## Films that contain oxygen and their computed electron affinity, band gap and ionisation energy

Here is what I got for 12 films that contain oxygen. The table lists their electron affinity, band gap and ionisation energy, all calculated with PBE+rVV10L in VASP. I took the crystal structures from an earlier relaxation with PBE and did not relax them again.

```
crystal,crystal structure,film,electron affinity (eV),band gap (eV),ionisation energy (eV)
SnO2(100),Pbcn,9.6 Å,6.9,1.0,7.921
Ta2O5(010),Cmmm,6.6 Å,3.7,1.9,5.628
TaNbO5(100),Pmn2_1,5.8 Å,3.9,2.3,6.196
HfO2(100),P4_2/nmc,5.4 Å,2.3,2.4,4.773
TiO2(001),Pnma,9.1 Å,4.2,2.4,6.590
NaLaO2(110),I4_1/amd,8.5 Å,1.8,1.6,3.432
In2O3(0001),R-3c,4.9 Å,4.5,1.1,5.647
HfSnO4(001),P2/c,10.6 Å,3.8,2.1,5.960
BaSrO2(110),P4/mmm,8.2 Å,1.4,1.7,3.111
LuTaO4(001),P2/c,5.2 Å,3.5,3.2,6.766
MgZnCdO3(001),–,"9 Å, Cd at the surface",4.4,0.2,4.524
CaLaAlO4(100),I4mm,9.3 Å,1.8,2.7,4.492
```

- SnO2(100) has the largest electron affinity in the table at 6.9 eV, and BaSrO2(110) has the smallest electron affinity at 1.4 eV.
- I see a tendency for a larger electron affinity to come with a higher ionisation energy, with a few entries that don't follow it.
- I'd point to MgZnCdO3(001) and LuTaO4(001) as one exception. The electron affinity is 4.4 eV for MgZnCdO3(001) and 3.5 eV for LuTaO4(001), while the ionisation energy is 4.524 eV for MgZnCdO3(001) and 6.766 eV for LuTaO4(001), so the ionisation energy of MgZnCdO3(001) is lower despite its larger electron affinity.